Below, 6 crystals of space group R-3c are listed together with their effective electron mass and band gap, which were obtained from r2SCAN calculations in GPAW 26.7.0. Unlike the other columns, the mean atomic mass follows directly from the formula.

```
crystal	electron mass (mₑ)	mean atomic mass (u)	band gap (eV)
AlH3	0.33	7.5	3.09
InBO3	0.44	34.7	3.56
InF3	0.50	43.0	5.08
InCl3	0.46	55.3	2.64
Y2Se3	0.88	82.9	2.40
InBr3	0.33	88.6	1.55
```

Crystals with a higher mean atomic mass tend to have a smaller band gap. An exception is found in InF3 and AlH3: the mean atomic mass of InF3 is higher (43.0 u against 7.5 u), yet its band gap is larger (5.08 eV against 3.09 eV). The band gap is seen to fall at every step of the series InF3 5.08 eV, InCl3 2.64 eV, InBr3 1.55 eV, in which a single element is replaced by the next one down its group. The smallest band gap was calculated for InBr3 and the largest for InF3, with values of 1.55 eV and 5.08 eV respectively.